Crystals that contain nickel and their calculated volume per atom and density

The volume per atom and density given here for 15 crystals that contain nickel were obtained by calculation, with r2SCAN+rVV10 as the method and the unnamed code as the code.

```
crystal     structure  volume per atom (Å³)  density (g/cm³)
Rb2NiTe2         Immm                 33.08              4.9
ThNiPb          P-62m                 22.36             12.3
BaNiS3       P6_3/mmc                 21.24              4.6
NiPt2Se6          R-3                 19.90              8.6
In3NiCu          P3m1                 17.99              8.6
NiW2         fluorite                 15.61             15.1
Al4CoNi        P4/mmm                 14.77              4.2
NiPdSiGe           Pm                 13.89              7.9
SrNiO2           Cmcm                 13.63              5.4
CoNiIrSi6        Imm2                 13.43              6.6
NiRuSiGe           Pm                 13.24              8.2
InNi2Cu        P4/mmm                 12.75              9.6
Ni3Ge      Cu3Au type                 10.91              9.5
Ni3Si      Cu3Au type                 10.32              8.2
NiO          P4_2/mmc                  9.56              6.5
```

Sorting the table by density does not bring the volume per atom into any recognisable order. The mean atomic mass in u, divided by the volume per atom in Å³ and multiplied by 1.6605, gives the density in g/cm³.